Computed density and volume per atom for crystals of space group I4_1/amd

For 10 crystals of space group I4_1/amd, the density and volume per atom come from calculations with PBEsol in VASP. The table collects them. The mean atomic mass comes from the formula, not from the calculations.

| crystal | density (g/cm³) | volume per atom (Å³) | mean atomic mass (u) |
|---|---|---|---|
| Ba | 4.11 | 55.49 | 137.33 |
| KLaSe2 | 4.59 | 30.35 | 83.99 |
| As2Te | 6.58 | 23.32 | 92.48 |
| Al | 2.38 | 18.79 | 26.98 |
| Os | 20.26 | 15.59 | 190.23 |
| Ru | 11.25 | 14.92 | 101.07 |
| Cr | 7.28 | 11.86 | 52.00 |
| TiO2 | 3.84 | 11.51 | 26.62 |
| B | 2.30 | 7.80 | 10.81 |
| C | 3.55 | 5.62 | 12.01 |

In general, a higher density goes with a higher mean atomic mass. An exception to the trend: Cr has a higher density than Ba (7.28 g/cm³ against 4.11 g/cm³), but a lower mean atomic mass (52.00 u against 137.33 u). The atoms of Ba are heavier than those of Cr. Still, Ba has the lower density. The reason is its volume per atom: 55.49 Å³ against 11.86 Å³. The density ranges from 2.30 g/cm³ for B to 20.26 g/cm³ for Os.